We look at the band gaps of 18 crystals that contain magnesium. The numbers are calculated, not measured. The method is PBEsol, and the program is Elk. These calculations use structures that were relaxed with r2SCAN. Unlike the other columns, the mean atomic mass is not computed. It is taken from the formula.

| crystal | structure | mean atomic mass (u) | band gap (eV) |
|---|---|---|---|
| NaMgAs | P4/nmm | 40.74 | 1.0 |
| SrMg2AsP | P3m1 | 48.43 | 1.3 |
| MgScAg2 | Heusler | 71.25 | 0.0 |
| MgCdHgSe3 | P3m1 | 95.70 | 0.2 |
| Mg3SiTe | Pm-3m | 45.72 | 0.4 |
| MgPd | CsCl type | 65.36 | 0.0 |
| MgTiO3 | P4mm | 24.03 | 2.9 |
| MgScCu2 | Heusler | 49.09 | 0.0 |
| Mg2ZnN2 | P-3m1 | 28.40 | 0.8 |
| Mg3Sb2 | P-3m1 | 63.29 | 0.2 |
| Mg2Pb | CdI2 type | 85.27 | 0.0 |
| Mg3TeC | Pm-3m | 42.51 | 0.7 |
| MgF2 | rutile | 20.77 | 7.0 |
| Mg2CdN2 | P-3m1 | 37.81 | 0.5 |
| MgSe | rock salt | 51.64 | 1.8 |
| MgTe | P4_2/mnm | 75.95 | 2.3 |
| Mg2AuAs | Heusler | 80.13 | 0.0 |
| MgS | P6_3mc | 28.18 | 3.3 |

The mean atomic mass and the band gap tend to move in opposite directions. A higher mean atomic mass mostly comes with a smaller band gap. Compare MgTe with Mg3SiTe. The mean atomic mass of MgTe is higher, 75.95 u against 45.72 u. But the band gap of MgTe is larger, 2.3 eV against 0.4 eV.